# Table of net spin moments per atom for crystals that contain molybdenum

Using r2SCAN as implemented in the unnamed plane-wave code, the net spin moments per atom were computed for 20 crystals that contain molybdenum. The table summarizes these values. The mean atomic mass needs no calculation, since it is determined by the formula of each crystal.

\begin{tabular}{lrrr}
\hline
crystal & structure & net moment per atom (μB) & mean atomic mass (u) \\
\hline
RuMo & CsCl type & 0.65 & 98.5 \\
K3MoI6 & Fm-3m & 0.30 & 97.5 \\
La2MoO2 & I4/mmm & 0.82 & 81.2 \\
CoMo & R-3m & 0.83 & 77.4 \\
CoMo & CsCl type & 1.26 & 77.4 \\
Nb3Co8Mo & P-4m2 & 1.18 & 70.5 \\
Nb2AlCo7Mo3 & R3m & 0.90 & 70.2 \\
Co3Mo & P6\_3/mmc & 0.49 & 68.2 \\
Cs2TlMoF6 & Fm-3m & 0.30 & 68.0 \\
AlCu2Mo & F-43m & 0.51 & 62.5 \\
Cs2CdMoF6 & Fm-3m & 0.40 & 58.8 \\
FeCo2MoP2 & P-62m & 0.57 & 55.3 \\
MoBiF6 & R-3 & 0.38 & 52.4 \\
ZrTiMo2N4 & P3m1 & 0.10 & 48.4 \\
Zr2TiMoN4 & P3m1 & 0.19 & 47.8 \\
MoSnO4 & I4\_1md & 0.33 & 46.4 \\
K3MoCl6 & Fm-3m & 0.30 & 42.6 \\
Sr2TiMoO6 & I4/m & 0.19 & 41.5 \\
TiNb2MoO8 & Cm & 0.25 & 38.1 \\
K3MoF6 & Fm-3m & 0.30 & 32.7 \\
\hline
\end{tabular}

In general, the net spin moment per atom is larger where the mean atomic mass is higher, with some exceptions. A case that does not fit is that of K3MoI6 and FeCo2MoP2. The mean atomic mass is 97.5 u for K3MoI6 and 55.3 u for FeCo2MoP2, and the net spin moment per atom is 0.30 μB and 0.57 μB, so the crystal with the higher mean atomic mass here has the smaller net spin moment per atom.

Of all the entries, ZrTiMo2N4 shows the smallest net spin moment per atom and CoMo (CsCl type) the largest, with values of 0.10 μB and 1.26 μB respectively. The mean net spin moment per atom is 0.87 μB among the 6 crystals that contain cobalt and 0.36 μB among those that do not.